### Calculated maximum shift of a host atom, outward shift of the neighbours and defect formation energy of antimony vacancies

Listed below are 13 antimony vacancies. For each, the maximum shift of a host atom, outward shift of the neighbours and defect formation energy were calculated with PET-OMat-S, using UPET.

```
crystal      crystal structure                                                defect  max. shift of a host atom (Å)  mean outward shift of neighbours (Å)  defect formation energy (eV)
SbTe2I                    Pmma                          Sb vacancy, cell of 31 atoms                            0.7                                -0.428                          0.85
Al3Sb2As                  P3m1            Sb vacancy (site 4 of 4), cell of 35 atoms                            0.4                                -0.377                          3.02
GaBSb2                     R3m   Sb vacancy (next to 1 B and 3 Ga), cell of 27 atoms                            0.7                                -0.362                          1.01
AlGa4Sb3As2                R3m  Sb vacancy (next to 1 Al and 3 Ga), cell of 29 atoms                            0.6                                -0.310                          2.57
Al2Ga2Sb3As                 Pm            Sb vacancy (site 3 of 3), cell of 31 atoms                            0.8                                -0.308                          2.42
Ga3In2Sb5                  R3m            Sb vacancy (site 2 of 5), cell of 29 atoms                            0.6                                -0.302                          1.75
Sb                        R-3m                          Sb vacancy, cell of 31 atoms                            0.3                                -0.260                          1.38
AlSb               zinc blende                          Sb vacancy, cell of 53 atoms                            0.3                                -0.250                          3.38
Al4Sb2AsP                   Cm            Sb vacancy (site 2 of 2), cell of 31 atoms                            0.7                                -0.238                          2.22
InAu2SnSb2                 R3m           Sb vacancy (10-fold site), cell of 23 atoms                            0.2                                -0.107                          0.13
Ga2InSbN2                 Imm2                          Sb vacancy, cell of 29 atoms                            0.4                                -0.092                         -0.37
ThSbTe                  P4/nmm                          Sb vacancy, cell of 23 atoms                            0.2                                -0.084                          1.39
La4BiSb                   I4mm                          Sb vacancy, cell of 29 atoms                            0.1                                 0.044                          4.10
```

The largest outward shift of the neighbours in the table belongs to the Sb vacancy in La4BiSb, at 0.044 Å. The smallest belongs to the Sb vacancy in SbTe2I, at -0.428 Å. The outward shift of the neighbours and the maximum shift of a host atom tend to move in opposite directions. Where the outward shift of the neighbours is larger, the maximum shift of a host atom is mostly smaller. The Sb vacancy in Al4Sb2AsP and the Sb vacancy in Al3Sb2As go against this tendency. The Sb vacancy in Al4Sb2AsP has the larger outward shift of the neighbours of the two (-0.238 Å against -0.377 Å). Yet its maximum shift of a host atom is larger (0.7 Å against 0.4 Å). The defects carry no charge. Atoms are exchanged with the pure elements in the energy calculation.